# Density and lattice parameter a in a set of crystals with the cubic Laves structure

Below are the density and lattice parameter a of 8 crystals with the cubic Laves structure. They were calculated with PBE. The program was VASP. The mean atomic mass is not a result of the calculations. It follows from the formula of each crystal.

```
crystal  density (g/cm³)   a (Å)  mean atomic mass (u)
PtF2                11.4  6.4724                  77.7
Co2Bi               11.2  7.2907                 108.9
TlO2                 9.5  6.9082                  78.8
Cd2H                 5.5  8.1821                  75.3
Ti2Si                4.3  7.2873                  41.3
Ca2Se                2.7  9.1667                  53.0
Ca2S                 2.0  9.0581                  37.4
Ca2O                 1.8  8.8345                  32.1
```

The lattice parameter a ranges from 6.4724 Å for PtF2 to 9.1667 Å for Ca2Se. In most cases, the crystal with the higher density has the smaller lattice parameter a. Ca2Se and Ca2O form an exception. Ca2Se has the higher density of the two, with 2.7 g/cm³ against 1.8 g/cm³. Its lattice parameter a, however, is larger, with 9.1667 Å against 8.8345 Å. Take Ca2O 8.8345 Å, Ca2S 9.0581 Å, Ca2Se 9.1667 Å. These crystals differ in one element only, which moves down its group. The lattice parameter a rises every time.